## Minimum direct gaps of crystals of three elements

This table covers minimum direct gaps for 8 crystals of three elements. The numbers come from calculations. They were run in GPAW 26.7.0 with PBEsol+D3. The geometries were not relaxed in this step. They had been relaxed with HSE06 before. The atomic mass column needs no calculation. The formula fixes it.

| crystal | structure | minimum direct gap (eV) | mean atomic mass (u) |
|---|---|---|---|
| Mg2PN3 | Cmc2_1 | 4.36 | 20.27 |
| Al3GaP4 | Amm2 | 1.47 | 34.32 |
| Al3InP4 | Amm2 | 1.39 | 39.96 |
| ZnSnO3 | R3c | 1.35 | 46.42 |
| AlCuTe2 | I-42d | 1.02 | 86.43 |
| Al5Sb3Te3 | Pmm2 | 0.86 | 80.27 |
| GaCuS2 | I-42d | 0.73 | 49.35 |
| MgPbP2 | I-42d | 0.42 | 73.36 |

The top value of the minimum direct gap belongs to Mg2PN3: 4.36 eV. The bottom value belongs to MgPbP2: 0.42 eV. A higher mean atomic mass mostly goes with a smaller minimum direct gap. The link is not strict. Not every pair fits. AlCuTe2 has the higher mean atomic mass, 86.43 u compared with 49.35 u for GaCuS2. Its minimum direct gap, 1.02 eV, is larger than the 0.73 eV of GaCuS2.